This memo covers 12 point defects in crystals that contain calcium. Their distance to the site's neighbours and change in volume per atom were calculated with UPET using PET-OMAD-S, and the results are tabulated below.

```json
[
  {"crystal": "NaCaBO3", "crystal structure": "C2/c", "defect": "5.56% Cl", "mean distance to neighbours (Å)": 1.952, "change in volume (%)": 5.465},
  {"crystal": "CaCuO2", "crystal structure": "P4/mmm", "defect": "25% Ag", "mean distance to neighbours (Å)": 2.057, "change in volume (%)": 3.705},
  {"crystal": "Ca3Hf3Sn2C2", "crystal structure": "P-4m2", "defect": "8.33% Ta", "mean distance to neighbours (Å)": 2.242, "change in volume (%)": -0.761},
  {"crystal": "CaCuP", "crystal structure": "P6_3/mmc", "defect": "12.5% Ge", "mean distance to neighbours (Å)": 2.360, "change in volume (%)": 1.514},
  {"crystal": "Ca2CuGe", "crystal structure": "Amm2", "defect": "16.7% Cd", "mean distance to neighbours (Å)": 2.724, "change in volume (%)": 2.124},
  {"crystal": "Ca2Al7Cu", "crystal structure": "Cmm2", "defect": "Sn-doped, cell of 30 atoms", "mean distance to neighbours (Å)": 2.732, "change in volume (%)": 1.450},
  {"crystal": "Ca3PCl3", "crystal structure": "Pm-3m", "defect": "Se-doped, cell of 28 atoms", "mean distance to neighbours (Å)": 2.900, "change in volume (%)": 0.429},
  {"crystal": "CaIn2", "crystal structure": "P6_3/mmc", "defect": "6.25% Ga, −2.4% biaxial strain in the (0001) plane", "mean distance to neighbours (Å)": 2.930, "change in volume (%)": -0.618},
  {"crystal": "SrCaMg4", "crystal structure": "P6_3mc", "defect": "4.17% Cd", "mean distance to neighbours (Å)": 3.068, "change in volume (%)": -0.962},
  {"crystal": "CaRh2", "crystal structure": "cubic Laves", "defect": "Mg-doped, cell of 24 atoms", "mean distance to neighbours (Å)": 3.070, "change in volume (%)": -1.085},
  {"crystal": "CaPd5", "crystal structure": "P6/mmm", "defect": "Cd-doped, cell of 36 atoms", "mean distance to neighbours (Å)": 3.255, "change in volume (%)": -0.679},
  {"crystal": "Ca2CdGe", "crystal structure": "Fmmm", "defect": "6.25% Hf", "mean distance to neighbours (Å)": 3.313, "change in volume (%)": -2.157}
]
```

Of the crystals listed, Ca2CdGe with 6.25% Hf has the largest distance to the site's neighbours (3.313 Å) and NaCaBO3 with 5.56% Cl the smallest (1.952 Å). The data suggest that the distance to the site's neighbours is generally smaller for crystals with a larger change in volume per atom.

This does not hold for every pair. Sn-doped Ca2Al7Cu has the larger change in volume per atom (1.450 % against −0.761 % for Ca3Hf3Sn2C2 with 8.33% Ta), yet its distance to the site's neighbours is larger: 2.732 Å against 2.242 Å. The comparison of Cd-doped CaPd5 with SrCaMg4 with 4.17% Cd also runs counter to the pattern. The change in volume per atom is larger for Cd-doped CaPd5 (−0.679 % against −0.962 %), whereas the distance to the site's neighbours of Cd-doped CaPd5 is larger (3.255 Å against 3.068 Å).